## Effective electron mass and minimum direct gap of single layers

Calculations with PBEsol in PySCF supplied the effective electron mass and minimum direct gap shown for the 7 single layers in this table. Atomic positions and cells were taken from a prior relaxation with PBE.

| crystal | electron mass (mₑ) | minimum direct gap (eV) |
|---|---|---|
| GaSe | 0.1 | 1.79 |
| GaS | 0.2 | 2.28 |
| GaTe | 0.3 | 1.59 |
| SnSeS | 0.3 | 1.35 |
| ZnCdBr4 | 0.3 | 3.29 |
| HfSeS | 0.4 | 1.62 |
| CdHgBr4 | 0.4 | 2.27 |

No consistent pattern links the minimum direct gap to the effective electron mass among these crystals. The largest minimum direct gap in the set belongs to ZnCdBr4 (3.29 eV), and the smallest belongs to SnSeS (1.35 eV).